## Calculated minimum direct gap, electron affinity and ionisation energy of films that contain tellurium

Below are the calculated minimum direct gap, electron affinity and ionisation energy of 12 films that contain tellurium. All values come from HSE06 calculations in VASP. The geometries were taken from an earlier relaxation with PBEsol.

\begin{tabular}{lrrrrr}
\hline
crystal & crystal structure & film & minimum direct gap (eV) & electron affinity (eV) & ionisation energy (eV) \\
\hline
CaTe(110) & rock salt & 11.1 Å & 2.09 & 2.535 & 4.628 \\
Ge2Sb2Te5(100) & P-1 & 10.2 Å & 0.79 & 4.313 & 4.753 \\
Ge2SnTe2Se(11-20) & P3m1 & 8.3 Å & 1.05 & 3.939 & 4.928 \\
Ge3Te2S(010) & Cm & 6.1 Å & 1.01 & 4.129 & 4.940 \\
SnPbTeS(11-20) & R3m & 4.3 Å & 1.88 & 3.240 & 5.008 \\
Os3Te2Se4(001) & – & 9 Å, Te at the surface & 0.79 & 4.235 & 5.011 \\
RbHfAgTe3(010) & P2\_1/m & 12.5 Å & 1.63 & 3.510 & 5.128 \\
Sc2Sb2Te5Se(010) & Cm & 6.0 Å & 0.94 & 4.349 & 5.285 \\
BeTe(110) & zinc blende & 11.9 Å & 2.91 & 3.336 & 5.717 \\
ZnCdTe2(110) & I-42d & 6.7 Å & 2.50 & 3.409 & 5.719 \\
Cd3TeSeS(11-20) & P3m1 & 4.3 Å & 2.89 & 3.289 & 6.179 \\
TeO2(101) & P4\_12\_12 & 12.2 Å & 3.73 & 3.161 & 6.853 \\
\hline
\end{tabular}

The mean minimum direct gap is 0.95 eV for the 3 crystals that contain germanium and 2.15 eV for all others. Crystals with a larger electron affinity mostly have a smaller minimum direct gap. The tendency fails for BeTe(110) and CaTe(110). Although BeTe(110) has the larger electron affinity, 3.336 eV against 2.535 eV, its minimum direct gap of 2.91 eV is larger than the 2.09 eV of CaTe(110).